The formation energy and maximum atomic spin moment of 11 crystals that contain iridium have been calculated with LDA, using GPAW 26.7.0. The results are collected in the following table.

```
crystal     structure  formation energy (eV/atom)  max. spin moment of an atom (μB)
Al3CoNiIr        P3m1                     -0.7265                             0.000
TiCoNiIr         Pmmm                     -0.5369                             0.224
CeIr3B          Pm-3m                     -0.4808                             0.053
TaCoNiIr         Pmmm                     -0.4631                             0.297
NbCoNiIr         Pmmm                     -0.4023                             0.294
Mn2CoIrSi2     Pmc2_1                     -0.3915                             2.632
MnIrSi           Pnma                     -0.3839                             2.802
MnCoIrGe        F-43m                     -0.1142                             3.112
Co4Ni2Ir           Cm                      0.0354                             1.628
CoPtIr           P3m1                      0.0463                             1.421
FeIr2Sn       Heusler                      0.1321                             2.760
```

Of all entries, FeIr2Sn has the highest formation energy, at 0.1321 eV/atom, while Al3CoNiIr has the lowest, at -0.7265 eV/atom. Crystals with a larger maximum atomic spin moment tend to have a higher formation energy as well. One exception is given by MnIrSi, whose maximum atomic spin moment (2.802 μB) is larger than that of CoPtIr (1.421 μB) while its formation energy (-0.3839 eV/atom) is lower than that of CoPtIr (0.0463 eV/atom). The maximum atomic spin moment of MnIrSi, 2.802 μB, is close to that of FeIr2Sn, 2.760 μB. The formation energy, however, is -0.3839 eV/atom for MnIrSi and 0.1321 eV/atom for FeIr2Sn.